This entry records calculated effective electron mass, effective hole mass and volume per atom for 14 crystals that contain gallium. All values were obtained with PBEsol+D3(BJ) as implemented in SIESTA 5.4.2.

```
crystal      structure  electron mass (mₑ)  hole mass (mₑ)  volume per atom (Å³)
AlGa6Sb2As5         Cm                0.03             0.1                  24.1
GaAs          wurtzite                0.04             0.1                  22.5
GaInAsP           Pmm2                0.04             0.1                  23.8
Ga3AlAs4         I-42m                0.06             0.1                  22.5
GaInSe2            R3m                0.06             0.1                  25.6
GaIn3P4            R3m                0.09             0.2                  23.8
Ga2InN3             Cm                0.11             0.3                  12.6
Al4GaSb2As3      I-4m2                0.16             0.2                  24.9
LiGaO2          P4/mmm                0.16             1.2                   8.3
Ga5As2P3           R3m                0.19             0.2                  20.9
Ga3InO6             Cm                0.20             2.6                  11.4
Ga3AlN4          I-42m                0.22             0.5                  11.1
AlGa2InO6           Cm                0.24             2.8                  11.1
GaS                R3m                0.39             0.3                  20.5
```

On the whole, the effective hole mass is larger where the effective electron mass is larger, though the tendency is not strict. The tendency does not hold for GaS and Ga3InO6. Although the effective electron mass of GaS is larger (0.39 mₑ, compared with 0.20 mₑ), its effective hole mass of 0.3 mₑ is smaller than the 2.6 mₑ of Ga3InO6. The mean effective electron mass is 0.09 mₑ among the 6 crystals that contain arsenic and 0.18 mₑ among those that do not. Of the crystals in the table, GaS has the largest effective electron mass (0.39 mₑ) and AlGa6Sb2As5 the smallest (0.03 mₑ).